### Distance to the site's neighbours, substitution energy and change in volume per atom of point defects in crystals that contain nitrogen

Below are calculated distance to the site's neighbours, substitution energy and change in volume per atom for 10 point defects in crystals that contain nitrogen. Method: SevenNet-0, program: SevenNet.

```
crystal    crystal structure                      defect  mean distance to neighbours (Å)  substitution energy (eV)  change in volume (%)
YScInN3                 I4mm  Si-doped, cell of 30 atoms                             2.60                       3.3                  5.61
ScInN2                Pmn2_1   S-doped, cell of 32 atoms                             2.47                      -0.4                  2.74
TiTaCN                   R3m   F-doped, cell of 28 atoms                             2.43                      -1.4                  1.19
YScIn2N4                 R3m  Zr-doped, cell of 32 atoms                             2.33                       0.4                 -1.07
Sc5AlN6                 C2/m  Se-doped, cell of 24 atoms                             2.47                       3.0                  6.48
Zr2TiN3               I4/mmm  Bi-doped, cell of 30 atoms                             2.49                       6.8                  2.34
HfTi4N5                 R-3m   O-doped, cell of 40 atoms                             2.22                      -1.3                 -0.17
Al2GaN3                   Cm  Si-doped, cell of 36 atoms                             1.79                      -1.3                 -0.70
Mg2SiSnN4                I-4  Ge-doped, cell of 32 atoms                             1.91                      -0.8                 -2.37
YSc2N3                 P-3m1  Se-doped, cell of 24 atoms                             2.51                       1.8                  5.44
```

The highest substitution energy belongs to Bi-doped Zr2TiN3 (6.8 eV), the lowest to F-doped TiTaCN (-1.4 eV). On the whole, substitution energy goes up with distance to the site's neighbours: where the distance to the site's neighbours is larger, the substitution energy tends to be higher too. F-doped TiTaCN and Ge-doped Mg2SiSnN4 go against this. F-doped TiTaCN has the larger distance to the site's neighbours of the two (2.43 Å against 1.91 Å), yet its substitution energy is lower: -1.4 eV against -0.8 eV. Look at Bi-doped Zr2TiN3 and Se-doped YSc2N3: distance to the site's neighbours of 2.49 Å and 2.51 Å, nearly equal, substitution energy of 6.8 eV and 1.8 eV, clearly not. For the defect energies, atoms are exchanged with the pure elements, and the defects carry no charge.